Calculated formation energy and mean nearest-neighbour distance for crystals that contain germanium

The following table gives calculated values of formation energy and mean nearest-neighbour distance for 7 crystals that contain germanium. All calculations used r2SCAN and were run in VASP 6.6.1.

```
crystal        structure  formation energy (eV/atom)  mean nearest-neighbour distance (Å)
GaIr2Ge           P2_1/c                       −0.36                                2.503
Ti3WSi5Ge3            P2                       −0.35                                2.549
Mo4SiGe7              Pm                       −0.18                                2.579
AlAgGe      half-Heusler                        0.15                                2.661
Si7GeSn4              Cm                        0.18                                2.461
Ge2Pb               P3m1                        0.21                                2.597
Ge2Sn3C3             R3m                        0.74                                2.165
```

No clear trend connects the mean nearest-neighbour distance with the formation energy for these crystals.